Calculated minimum direct gaps of crystals of four elements

For 12 crystals of four elements, the table gives the minimum direct gaps as we calculate them with r2SCAN+SOC, using VASP. A relaxation with PBE provides the crystal structures for these calculations. We take the mean atomic mass from the formula, not from the calculations.

```
crystal     structure  minimum direct gap (eV)  mean atomic mass (u)
Cs2Mg2BiSb       P4mm                     0.74                107.53
Sn5Te2SeS2       I4mm                     0.30                 99.18
Rb2Mg2BiSb       P4mm                     0.81                 91.71
NaBiSeS           R3m                     1.33                 85.75
MgPbSeS           R3m                     1.36                 85.63
K2Mg2BiSb        P4mm                     0.91                 76.26
Ba3ZrSn2O9     P4/mmm                     2.08                 58.98
NaAsSeS           R3m                     1.68                 52.24
GaInCdO4          R3m                     1.03                 51.56
NaPSeS            R3m                     1.35                 41.25
Si4GePbN8         I-4                     2.26                 36.02
HfSi4GeN8         I-4                     2.78                 33.97
```

Sn5Te2SeS2 gives the smallest minimum direct gap we find in this table, 0.30 eV, while HfSi4GeN8 gives the largest minimum direct gap, 2.78 eV. In most cases, a larger minimum direct gap goes with a lower mean atomic mass. MgPbSeS and GaInCdO4 go against this tendency: MgPbSeS has the larger minimum direct gap (1.36 eV against 1.03 eV), yet its mean atomic mass is higher, 85.63 u against 51.56 u. The minimum direct gap of NaBiSeS is 1.33 eV and that of NaPSeS is 1.35 eV, almost the same, yet the mean atomic mass differs clearly, 85.75 u against 41.25 u. We split the table into the 3 crystals that contain antimony and the others. The mean minimum direct gap is 0.82 eV for the first group and 1.57 eV for the second.